Calculations with r2SCAN, carried out in VASP, yielded the maximum gap near the Fermi level and substitution energy of the 9 arsenic-doped crystals that contain selenium shown in the table.

```
crystal,crystal structure,defect,max. gap near the Fermi level (eV),substitution energy (eV)
GeSn2Te2Se,P3m1,"As-doped, cell of 24 atoms",0.3,0.496
IrSnSe,P2_1/c,"As-doped, cell of 36 atoms",0.3,0.616
Ba4Se3S5,P1,"As-doped, cell of 36 atoms",0.8,1.596
WTeSe,–,"As-doped, sheet, cell of 36 atoms",1.2,1.670
GaTlTeSe,Ama2,"As-doped, cell of 32 atoms",0.7,1.869
In2Se3,–,"As-doped, sheet, cell of 30 atoms",0.7,1.936
Mg2CdSe3,Cc,"As-doped, cell of 36 atoms",1.5,2.879
MgSe,rock salt,"As-doped, cell of 32 atoms",2.1,2.891
Li2Se,antifluorite,"As-doped, cell of 48 atoms",2.8,3.347
```

A general tendency is observed for the maximum gap near the Fermi level and the substitution energy to rise together. One departure is seen for As-doped WTeSe, whose maximum gap near the Fermi level of 1.2 eV is larger than the 0.7 eV of As-doped In2Se3, while its substitution energy of 1.670 eV is lower than the 1.936 eV of As-doped In2Se3.

Neutral defects are assumed throughout, and their energies are referred to the pure elements, with which atoms are exchanged.